Using PBEsol in Quantum ESPRESSO 7.5, we computed the density, mean nearest-neighbour distance and band gap of 11 crystals that contain potassium. The table summarizes what came out. Note for newcomers: the mean atomic mass column comes from the chemical formula, not from the calculations. Band gaps calculated with PBEsol are usually smaller than measured ones.

```
crystal    structure  density (g/cm³)  mean atomic mass (u)  mean nearest-neighbour distance (Å)  band gap (eV)
KLiF2         P4/mmm            2.351                 21.01                               2.4501            5.7
KNa3Cl4        Pm-3m            2.115                 31.23                               2.9052            4.7
K2TiMoO6      P4/mmm            4.432                 31.80                               2.0758            0.0
KRuO4         I4_1/a            3.404                 34.03                               1.9000            0.0
KLiSnN2        P-4m2            3.778                 38.55                               2.2416            0.6
KCaNbSnO6      F-43m            4.994                 38.68                               2.1463            3.5
KAgF3         P4/mmm            4.220                 40.79                               2.3307            0.0
K4BrCl3        Im-3m            2.633                 42.83                               3.2737            4.7
K2BaGeO4         I-4            3.665                 44.02                               2.1034            2.8
K2BrCl          C2/m            2.480                 48.39                               3.1578            4.6
K3W4O12        Im-3m            7.349                 54.98                               2.0721            0.0
```

In most rows, a larger mean nearest-neighbour distance is paired with a larger band gap. Treat this as a tendency, not a rule. A counterexample: KAgF3 (mean nearest-neighbour distance 2.3307 Å, band gap 0.0 eV) and K2BaGeO4 (mean nearest-neighbour distance 2.1034 Å, band gap 2.8 eV). The mean nearest-neighbour distance of KAgF3 is larger, yet its band gap is smaller.